### Density, formation energy and shear modulus of crystals of space group P-6

Calculated values of the density, formation energy and shear modulus for 12 crystals of space group P-6 are collected in the table. The calculations used PET-OMat-S in UPET.

| crystal | density (g/cm³) | formation energy (eV/atom) | shear modulus (GPa) |
|---|---|---|---|
| Ni3Pd3Si2Ge | 8.815 | −0.5664 | 58.0 |
| Pd3W3Si2Ge | 12.399 | −0.0703 | 83.1 |
| Zr3Si3N8 | 4.033 | −1.1392 | 36.9 |
| Ir3Mo3SiGe2 | 12.745 | −0.1971 | 87.2 |
| Sr6AlGaN6 | 4.279 | −0.7653 | 36.0 |
| Pd3Pt3Si2Ge | 12.659 | −0.6513 | 51.8 |
| TaV4WC6 | 9.011 | −0.2124 | 166.7 |
| VW2N3 | 12.188 | −0.5216 | 101.5 |
| Ti3CrMo2N6 | 6.330 | −0.9009 | 125.4 |
| Ru4SiGe | 9.887 | −0.1097 | 70.3 |
| Ta2NbV3N6 | 9.007 | −1.0818 | 157.1 |
| VRu4Ge | 10.044 | 0.0512 | 63.8 |

For these crystals, the density does not follow the shear modulus in any clear way. Of all the crystals listed, TaV4WC6 has the highest shear modulus (166.7 GPa) and Sr6AlGaN6 the lowest (36.0 GPa).

Whether each of these crystals can be made is not shown by calculations of this kind, and a few of them exist only on paper.